## Comparison of crystals of three elements by calculated mean nearest-neighbour distance, formation energy and density

The table reports mean nearest-neighbour distance, formation energy and density for 11 crystals of three elements. These values were not measured but calculated, with r2SCAN in VASP.

<table>
<tr><th>crystal</th><th>structure</th><th>mean nearest-neighbour distance (Å)</th><th>formation energy (eV/atom)</th><th>density (g/cm³)</th></tr>
<tr><td>GeSiC2</td><td>P-4m2</td><td>1.915</td><td>-0.018</td><td>4.7</td></tr>
<tr><td>SrMg2Sb2</td><td>P-3m1</td><td>2.978</td><td>-0.932</td><td>4.1</td></tr>
<tr><td>Al3Cu4Ag3</td><td>P3m1</td><td>2.617</td><td>0.001</td><td>7.6</td></tr>
<tr><td>TaCu3S4</td><td>P-43m</td><td>2.325</td><td>-0.734</td><td>5.0</td></tr>
<tr><td>ScGaO3</td><td>R-3</td><td>2.001</td><td>-2.878</td><td>5.0</td></tr>
<tr><td>SrWO4</td><td>I4_1/a</td><td>1.927</td><td>-2.890</td><td>6.3</td></tr>
<tr><td>MgPb2S3</td><td>Immm</td><td>2.748</td><td>-0.944</td><td>6.2</td></tr>
<tr><td>Ti5NbN6</td><td>P-3m1</td><td>2.124</td><td>-1.844</td><td>5.9</td></tr>
<tr><td>Hf3Al3C5</td><td>P6_3/mmc</td><td>2.123</td><td>-0.794</td><td>8.6</td></tr>
<tr><td>ZrHf3Si4</td><td>Cmc2_1</td><td>2.579</td><td>-0.886</td><td>9.0</td></tr>
<tr><td>Nb3AsP2</td><td>Cc</td><td>2.538</td><td>-0.994</td><td>7.0</td></tr>
</table>

A clear correlation between mean nearest-neighbour distance and density is not found in the present data. Despite almost equal mean nearest-neighbour distances, 2.579 Å for ZrHf3Si4 and 2.538 Å for Nb3AsP2, the two differ markedly in density: 9.0 g/cm³ against 7.0 g/cm³. The highest density in the table is found for ZrHf3Si4 (9.0 g/cm³), and the lowest density for SrMg2Sb2 (4.1 g/cm³).